For this exercise, the effective electron mass and minimum direct gap of 6 crystals of space group Immm that contain oxygen were calculated with PBE, using CP2K, and collected in the table below. The calculations started from structures that had been relaxed with PBEsol. The mean atomic mass in the table was not a result of the calculations but followed directly from the formula.

```
crystal	electron mass (mₑ)	mean atomic mass (u)	minimum direct gap (eV)
HfGe3O8	0.268	43.70	1.64
TiSi3O8	1.498	21.68	1.74
SiGe2SnO8	0.246	35.00	1.82
Si3SnO8	0.339	27.58	3.44
SiGe3O8	0.279	31.16	2.26
Hf2GeO6	0.508	58.40	1.22
```

Of all entries, Si3SnO8 had the largest minimum direct gap (3.44 eV) and Hf2GeO6 the smallest minimum direct gap (1.22 eV). Crystals with a higher mean atomic mass mostly had a smaller minimum direct gap, though the tendency was not strict. One exception was SiGe3O8. Its mean atomic mass of 31.16 u was higher than the 21.68 u of TiSi3O8, but its minimum direct gap of 2.26 eV was larger than the 1.74 eV of TiSi3O8.